Calculated effective electron mass and minimum direct gap of crystals that contain tin

The following table collects effective electron mass and minimum direct gap for 6 crystals that contain tin. These are calculated values, obtained with r2SCAN+D3(BJ) using GPAW.

| crystal | electron mass (mₑ) | minimum direct gap (eV) |
|---|---|---|
| ZnSn7O8 (Pmm2) | 0.41 | 1.6 |
| Zr2PtSnS8 (C2/m) | 0.53 | 1.2 |
| MgSnO3 (P4mm) | 0.25 | 2.1 |
| SnO (Pmn2_1) | 0.35 | 2.3 |
| PtSnSe2S2 (P2/m) | 0.56 | 1.4 |
| HfSn2S6 (P-3m1) | 0.54 | 2.0 |

Crystals with a larger effective electron mass tend to have a smaller minimum direct gap. An exception is SnO. Its effective electron mass (0.35 mₑ) is larger than that of MgSnO3 (0.25 mₑ), while its minimum direct gap (2.3 eV) is larger than that of MgSnO3 (2.1 eV). The minimum direct gap ranges from 1.2 eV for Zr2PtSnS8 to 2.3 eV for SnO.